**Table of effective hole mass, effective electron mass and band gap for crystals that contain aluminium**

This table holds 18 crystals that contain aluminium. For each one it gives the effective hole mass, effective electron mass and band gap, as calculated with PBE+D3(BJ) in CP2K 2026.2. The structures used here come from an earlier relaxation with PBEsol.

| crystal | hole mass (mₑ) | electron mass (mₑ) | band gap (eV) |
|---|---|---|---|
| GaAl3As4 (Cc) | 0.195 | 0.102 | 1.36 |
| Al4InP5 (R3m) | 0.387 | 0.340 | 1.17 |
| Ba3Al3SiGe2H3 (R3) | 0.673 | 0.245 | 0.67 |
| MgAl2O4 (spinel) | 2.292 | 0.376 | 5.26 |
| GaAlSb2 (Cm) | 0.103 | 0.055 | 0.61 |
| Al8As7P (P3m1) | 0.304 | 0.303 | 1.73 |
| AlGaInP3 (Cm) | 0.249 | 0.365 | 1.60 |
| LaAl2BiO6 (P4_2/mcm) | 1.232 | 0.431 | 2.73 |
| Al3InAs4 (Cc) | 0.206 | 0.086 | 1.28 |
| Al2Ga2Bi2S9 (Pbam) | 1.954 | 0.207 | 1.24 |
| Al6GaInAs8 (P1) | 0.196 | 0.102 | 1.26 |
| AlGaInP3 (P3m1) | 0.280 | 0.200 | 1.21 |
| Al8AsP7 (P3m1) | 0.412 | 0.322 | 1.92 |
| AlGaAg2O4 (C2/m) | 1.153 | 0.253 | 0.34 |
| Al3InO6 (R3) | 2.132 | 0.365 | 3.69 |
| Al3GaO6 (R3) | 1.886 | 0.378 | 4.79 |
| Zn2Al3InO8 (R-3m) | 1.765 | 0.303 | 2.81 |
| Al3In2BN6 (P1) | 1.825 | 0.304 | 2.36 |

The effective hole mass ranges from 0.103 mₑ for GaAlSb2 to 2.292 mₑ for MgAl2O4. As a rule, the effective hole mass is larger where the effective electron mass is larger. The rule does not always hold. Al2Ga2Bi2S9 and AlGaInP3 (Cm) are a counterexample. With 0.365 mₑ against 0.207 mₑ, AlGaInP3 (Cm) has the larger effective electron mass. But its effective hole mass is smaller: 0.249 mₑ, against 1.954 mₑ for Al2Ga2Bi2S9. Keep in mind that these calculations do not show whether every crystal can be made. Some exist only on paper.